### Transverse speed of sound, Poisson's ratio and maximum zone-centre phonon frequency without LO shift in a set of crystals of three elements

We calculated the transverse speed of sound, Poisson's ratio and maximum zone-centre phonon frequency without LO shift of 15 crystals of three elements with MACE-MPA-0, using MACE 0.3.16. The results are summarized in the table.

| crystal | transverse speed of sound (km/s) | Poisson's ratio | max. phonon at Γ, no LO shift (cm⁻¹) |
|---|---|---|---|
| In2AgAu2 (P-3m1) | 1.07 | 0.4079 | 139 |
| SnPb2Se4 (Ama2) | 1.23 | 0.3127 | 209 |
| FeCuSe2 (P3m1) | 1.45 | 0.4043 | 237 |
| In2NiAg (P2/m) | 1.95 | 0.3169 | 198 |
| YBiO4 (I4_1/amd) | 2.19 | 0.3625 | 600 |
| In2PN (P3m1) | 2.28 | 0.3436 | 473 |
| NbPbO3 (cubic perovskite) | 2.37 | 0.3782 | 409 |
| CoNi2Cu4 (Imm2) | 2.72 | 0.3127 | 244 |
| TiAlCu2 (P4mm) | 2.92 | 0.3216 | 293 |
| MnNi4Cu3 (I4/mmm) | 2.96 | 0.2973 | 268 |
| CrFeNi2 (P4mm) | 3.14 | 0.3105 | 246 |
| Hf2BC (R-3m) | 3.23 | 0.2523 | 539 |
| MgSiN2 (R3m) | 4.53 | 0.3091 | 1026 |
| YAlO3 (cubic perovskite) | 4.90 | 0.2262 | 745 |
| Si4GeC5 (I-4) | 6.34 | 0.2069 | 814 |

Among these crystals, MgSiN2 has the highest maximum zone-centre phonon frequency without LO shift (1026 cm⁻¹) and In2AgAu2 the lowest (139 cm⁻¹). Crystals with a higher transverse speed of sound tend to have a higher maximum zone-centre phonon frequency without LO shift as well. The trend does not hold for CrFeNi2 and YBiO4. Although CrFeNi2 has a higher transverse speed of sound (3.14 km/s versus 2.19 km/s), its maximum zone-centre phonon frequency without LO shift is lower, at 246 cm⁻¹ compared with 600 cm⁻¹.